**Calculated net spin moment per atom and Fermi velocity of crystals that contain manganese**

Using GPAW 26.7.0 with PBE, we calculated the net spin moment per atom and Fermi velocity of 8 crystals that contain manganese. The results are tabulated here.

```
crystal,net moment per atom (μB),mean Fermi velocity (×10⁵ m/s)
MnCdTe2 (P4/mmm),1.2,5.9
MnAuSb (half-Heusler),1.5,4.6
RbMnTe2 (I-4m2),1.0,3.7
Mn2ZnAg (P4/mmm),1.7,3.5
Mn2ZnPt (P4mm),1.6,3.0
MnNiPI (P3m1),0.8,3.0
MnCoSe (half-Heusler),1.3,2.7
MnCoNiPd (Pmmm),1.5,2.6
```

The largest net spin moment per atom in the table belongs to Mn2ZnAg (1.7 μB), the smallest to MnNiPI (0.8 μB). Within this table, net spin moment per atom gives little indication of Fermi velocity.